The table lists the lattice thermal conductivity at 300 K, c-axis phonon-limited electron mobility at 300 K, formation energy and volume per atom of 6 crystals that contain tellurium, as calculated with r2SCAN in VASP 6.6.1. For the mobility, the bands were fitted to HSE06 in VASP, and the electron–phonon couplings come from a GGA in Quantum ESPRESSO.

```
crystal           lattice thermal conductivity at 300 K (W/(m K))  c-axis phonon-limited electron mobility at 300 K (cm²/(V s))  formation energy (eV/atom)  volume per atom (Å³)
ZnTe (wurtzite)                                             15.78                                                       1341.49                     -0.5618                  28.6
Cd2TeSe (P-4m2)                                              4.80                                                        986.66                     -0.6433                  32.0
MgTe (wurtzite)                                             16.19                                                        427.49                     -1.0584                  33.7
MgTe (NiAs type)                                             2.62                                                        212.86                     -0.9975                  26.3
Mg2TeSe (P3m1)                                              12.49                                                        294.14                     -1.2397                  29.8
Sr2CaTe3 (P-3m1)                                             5.72                                                         70.08                     -1.9959                  36.0
```

The highest c-axis phonon-limited electron mobility at 300 K in the table belongs to ZnTe, at 1341.49 cm²/(V s), and the lowest to Sr2CaTe3, at 70.08 cm²/(V s). The table shows a tendency for the c-axis phonon-limited electron mobility at 300 K to be higher in crystals whose formation energy is higher. One exception concerns MgTe (NiAs type) and MgTe (wurtzite). The formation energy is higher for MgTe (NiAs type) (-0.9975 eV/atom) than for MgTe (wurtzite) (-1.0584 eV/atom), while the c-axis phonon-limited electron mobility at 300 K of MgTe (NiAs type), at 212.86 cm²/(V s), is lower than that of MgTe (wurtzite), at 427.49 cm²/(V s). Among the crystals listed, 3 contain magnesium. Their mean c-axis phonon-limited electron mobility at 300 K is 311.50 cm²/(V s), compared with 799.41 cm²/(V s) for the rest.